**Results for sheets that contain oxygen: minimum direct gap, effective electron mass and energy above the bulk**

We report the calculated minimum direct gap, effective electron mass and energy above the bulk of 15 sheets that contain oxygen. All values come from PBE+D3(BJ) runs in VASP.

| crystal | form | minimum direct gap (eV) | electron mass (mₑ) | energy above the bulk (J/m²) |
|---|---|---|---|---|
| SrH4O3 | 2 layers | 4.2 | 0.5 | 1.08 |
| Mg4H2O5 | 2 layers | 2.6 | 0.9 | 0.75 |
| MgH2O2 | 2 layers | 3.4 | 0.8 | 0.62 |
| Ti2CO2 | 3 layers | 0.9 | 0.5 | 0.58 |
| MgCdH4O4 | 2 layers | 2.5 | 0.4 | 0.57 |
| CdH2O2 | single layer | 2.3 | 0.4 | 0.53 |
| PtO2 | 2 layers | 2.0 | 1.1 | 0.48 |
| Si3As2O9 | single layer | 5.3 | 5.9 | 0.44 |
| W4S3O5 | single layer | 1.8 | 0.4 | 0.44 |
| GaInO2 | single layer | 1.5 | 0.3 | 0.43 |
| Ta2BiPS4O4 | 2 layers | 2.1 | 0.7 | 0.38 |
| Hg3B2O6 | single layer | 3.4 | 0.9 | 0.37 |
| NiO2 | 4 layers | 1.1 | 0.8 | 0.34 |
| ZrHfO4 | single layer | 4.6 | 1.5 | 0.34 |
| LaIO | 2 layers | 3.3 | 0.6 | 0.33 |

At the extremes of energy above the bulk lie SrH4O3, with 1.08 J/m², and LaIO, with 0.33 J/m². The energy above the bulk varies without a discernible dependence on the effective electron mass. The 5 crystals that contain hydrogen have a mean energy above the bulk of 0.71 J/m², the others one of 0.41 J/m².